For each of 11 crystals of space group P-6, the table shows the bulk modulus, volume per atom, transverse speed of sound and longitudinal speed of sound. These figures were computed with SevenNet-l3i5, using SevenNet.

```
crystal      bulk modulus (GPa)  volume per atom (Å³)  transverse speed of sound (km/s)  longitudinal speed of sound (km/s)
ZrTiO2                      200                11.541                             3.686                                 7.1
Nb3Co3Si2Ge                 208                13.864                             3.044                                 6.3
Ti3Co3SiGe2                 156                13.491                             2.895                                 5.9
HfCrN2                      207                11.050                             2.171                                 5.3
Ni3Pd3Si2Ge                 178                13.109                             2.217                                 5.2
Fe3Rh3SiGe2                 169                14.223                             2.205                                 5.2
Na3Ga2In3N6                  64                14.999                             2.488                                 4.6
Na3Ga2Tl3N6                  57                16.197                             1.902                                 3.7
Ta9FeCoS6                    99                18.163                             1.612                                 3.6
Ba3Na3Bi2P                   29                34.667                             1.689                                 3.1
Ba2CuSe3                     26                39.774                             0.750                                 2.7
```

Among these crystals, Nb3Co3Si2Ge has the highest bulk modulus (208 GPa) and Ba2CuSe3 the lowest bulk modulus (26 GPa). In most pairs of crystals, the one with the higher longitudinal speed of sound also has the higher bulk modulus. Compare Ti3Co3SiGe2 with Ni3Pd3Si2Ge. With 5.9 km/s against 5.2 km/s, Ti3Co3SiGe2 has the higher longitudinal speed of sound. Its bulk modulus, however, is lower, at 156 GPa against 178 GPa. Crystals that contain sodium, 3 in all, average 50 GPa in bulk modulus, against 155 GPa for the rest.